Results: minimum direct gaps of crystals that contain indium

For 10 crystals that contain indium, the minimum direct gaps were computed with PBEsol using Quantum ESPRESSO, and the results are collected in the following table. These calculations start from structures relaxed with a different method, PBE. The column of mean atomic mass is given for reference and follows from the formula alone.

```
crystal            minimum direct gap (eV)  mean atomic mass (u)
Al3InN4 (Cm)                         2.061                  31.5
ScInN2 (R3m)                         1.207                  46.9
Al2Ga3InP6 (Pm)                      1.414                  47.0
ScAlIn2N4 (P4mm)                     0.751                  44.7
ScInCdO4 (R3m)                       1.157                  48.0
Sc3InN4 (R-3m)                       1.618                  38.2
Ga2InP3 (Imm2)                       0.936                  57.9
Ga2InN3 (Imm2)                       0.518                  49.4
ScAlGaInO6 (Cm)                      2.619                  35.2
Al2GaInP4 (P-4m2)                    1.548                  45.3
```

- The smallest minimum direct gap was calculated for Ga2InN3, 0.518 eV, whereas ScAlGaInO6 reaches the largest minimum direct gap in the set, 2.619 eV.
- When the crystals are compared in pairs, the one with the higher mean atomic mass usually has the smaller minimum direct gap.
- Compare Al2Ga3InP6 and ScAlIn2N4: the mean atomic mass is higher for Al2Ga3InP6 (47.0 u against 44.7 u), whereas the minimum direct gap of Al2Ga3InP6 is larger (1.414 eV against 0.751 eV). This does not follow the tendency.
- Separating the 5 crystals that contain aluminium from the others gives mean minimum direct gaps of 1.679 eV and 1.087 eV, respectively.